Formation energy, mean nearest-neighbour distance and density of crystals that contain tin

The table lists formation energy, mean nearest-neighbour distance and density for 8 crystals that contain tin, calculated with optB86b-vdW in VASP.

| crystal | structure | formation energy (eV/atom) | mean nearest-neighbour distance (Å) | density (g/cm³) |
|---|---|---|---|---|
| Ge2SnPb5C4 | P3m1 | 1.0247 | 2.44 | 8.4 |
| Al3Cu2Sn | Fmm2 | -0.0768 | 2.60 | 5.6 |
| Ge7Sn | P3m1 | 0.0340 | 2.51 | 5.1 |
| Na2CdSn | P6_3/mmc | -0.2225 | 3.10 | 4.2 |
| Fe3SnC | Pm-3m | -0.0490 | 2.06 | 8.9 |
| Sn4PbS5 | I4/mmm | -0.6131 | 2.87 | 5.7 |
| Ru3SnC | Pm-3m | 0.0367 | 2.21 | 10.7 |
| SiSn | NiAs type | 0.3516 | 2.84 | 5.4 |

Crystals with a higher density mostly have a smaller mean nearest-neighbour distance, with some exceptions. Sn4PbS5 and Ge7Sn go against this: Sn4PbS5 has the higher density (5.7 g/cm³ against 5.1 g/cm³) but the larger mean nearest-neighbour distance (2.87 Å against 2.51 Å). Of all entries, Na2CdSn has the largest mean nearest-neighbour distance, 3.10 Å, and Fe3SnC the smallest mean nearest-neighbour distance, 2.06 Å.